## Calculated distance to the site's neighbours, maximum gap near the Fermi level and substitution energy of iodine-doped crystals

For 17 iodine-doped crystals we give the distance to the site's neighbours, maximum gap near the Fermi level and substitution energy. All values were computed with PBE using VASP.

\begin{tabular}{lrrrrr}
\hline
crystal & crystal structure & defect & mean distance to neighbours (Å) & max. gap near the Fermi level (eV) & substitution energy (eV) \\
\hline
Bi4Te3S3 & – & I-doped, sheet, cell of 20 atoms & 3.25 & 0.56 & 0.00 \\
Bi3SbTe6 & – & I-doped, sheet, cell of 20 atoms & 3.38 & 0.60 & 0.18 \\
AgCl & rock salt & I-doped, cell of 32 atoms & 2.93 & 0.82 & 0.36 \\
LiPSe2 & Cc & I-doped, +2.4\% biaxial strain in the (100) plane, cell of 32 atoms & 2.93 & 0.35 & 0.74 \\
ZnCdTe2 & R3m & I-doped, cell of 28 atoms & 3.03 & 0.64 & 0.77 \\
Zn4TeS3 & P-43m & I-doped, cell of 32 atoms & 2.81 & 1.06 & 0.96 \\
Zn5Te3Se2 & I-4m2 & I-doped, cell of 30 atoms & 2.88 & 0.76 & 1.07 \\
ZnCdSe2 & P3m1 & I-doped, cell of 36 atoms & 2.96 & 0.59 & 1.16 \\
Mg2TeSe & P-4m2 & I-doped, cell of 32 atoms & 3.00 & 1.78 & 1.17 \\
Zn2TeSe & P3m1 & I-doped, cell of 36 atoms & 2.93 & 0.36 & 1.32 \\
BaSrCl2F2 & Imma & I-doped, cell of 24 atoms & 3.40 & 5.04 & 1.49 \\
MgTe & wurtzite & I-doped, −0.5\% biaxial strain in the (0001) plane, cell of 36 atoms & 3.01 & 2.26 & 1.54 \\
ZnCdSeS & P3m1 & I-doped, −1\% biaxial strain in the (0001) plane, cell of 36 atoms & 2.93 & 0.93 & 1.64 \\
MgZn2SeS2 & P3m1 & I-doped, +1.5\% biaxial strain in the (0001) plane, cell of 24 atoms & 2.85 & 1.55 & 1.83 \\
ZnSe & I-4m2 & I-doped, −1\% biaxial strain in the (001) plane, cell of 32 atoms & 2.83 & 1.07 & 1.84 \\
MgZnSeS & Pmm2 & I-doped, cell of 32 atoms & 2.90 & 1.82 & 1.86 \\
MgZnSe2 & P3m1 & I-doped, cell of 36 atoms & 2.96 & 1.25 & 1.98 \\
\hline
\end{tabular}

At 1.98 eV, the substitution energy of I-doped MgZnSe2 is the highest in the table. That of I-doped Bi4Te3S3, 0.00 eV, is the lowest. Crystals with a higher substitution energy mostly have a larger maximum gap near the Fermi level as well.

The tendency does not hold for I-doped Zn2TeSe and I-doped AgCl. Although I-doped Zn2TeSe has the higher substitution energy of the two (1.32 eV, 0.36 eV), its maximum gap near the Fermi level of 0.36 eV is smaller than the 0.82 eV of I-doped AgCl. For the 5 crystals that contain magnesium, the mean substitution energy is 1.68 eV. The remaining crystals give 0.96 eV. Energies are given for neutral defects, taking the pure elements as the source and sink of atoms.